This table holds calculated values of mean nearest-neighbour distance and formation energy for 14 crystals that contain phosphorus. The calculations used rev-vdW-DF2 and were run in Quantum ESPRESSO 7.5. Unlike the other columns, the mean atomic mass comes from the formula and not from the calculations.

| crystal | structure | mean nearest-neighbour distance (Å) | mean atomic mass (u) | formation energy (eV/atom) |
|---|---|---|---|---|
| Al2PBr | P-6m2 | 2.420 | 41 | −0.29 |
| AlP2N3 | P-3m1 | 1.818 | 22 | −0.01 |
| B6PN5 | P-62m | 1.500 | 14 | −0.88 |
| As4PI | P4mm | 2.533 | 76 | 0.26 |
| TlSbPF | R3m | 2.606 | 94 | −0.78 |
| B4PN3 | P-6m2 | 1.577 | 15 | −0.30 |
| BP | P-6m2 | 1.855 | 21 | −0.01 |
| W4PBr | P4mm | 2.688 | 141 | 0.10 |
| NbIn3P2Cl2 | Fmm2 | 2.562 | 71 | −0.40 |
| WMoP2I2 | Pmc2_1 | 2.542 | 99 | −0.07 |
| In2B2PN3 | Pmm2 | 1.834 | 41 | 0.63 |
| PTeF | P-6m2 | 2.663 | 59 | −0.09 |
| PBr2 | P-1 | 2.273 | 64 | −0.51 |
| AsP5 | Cm | 2.280 | 38 | 0.03 |

Crystals with a larger mean nearest-neighbour distance mostly have a higher mean atomic mass as well. Compare PTeF and As4PI: the mean nearest-neighbour distance is 2.663 Å for PTeF and 2.533 Å for As4PI, while the mean atomic mass is 59 u and 76 u. Against the tendency, the mean atomic mass of PTeF is lower. A further exception is Al2PBr: its mean nearest-neighbour distance of 2.420 Å is larger than the 2.273 Å of PBr2, yet its mean atomic mass (41 u) is lower than that of PBr2 (64 u). Of all entries, W4PBr has the largest mean nearest-neighbour distance, 2.688 Å, and B6PN5 the smallest, 1.500 Å. With mean nearest-neighbour distances of 2.688 Å and 2.663 Å, W4PBr and PTeF are close in mean nearest-neighbour distance. Their mean atomic masses differ clearly, at 141 u and 59 u.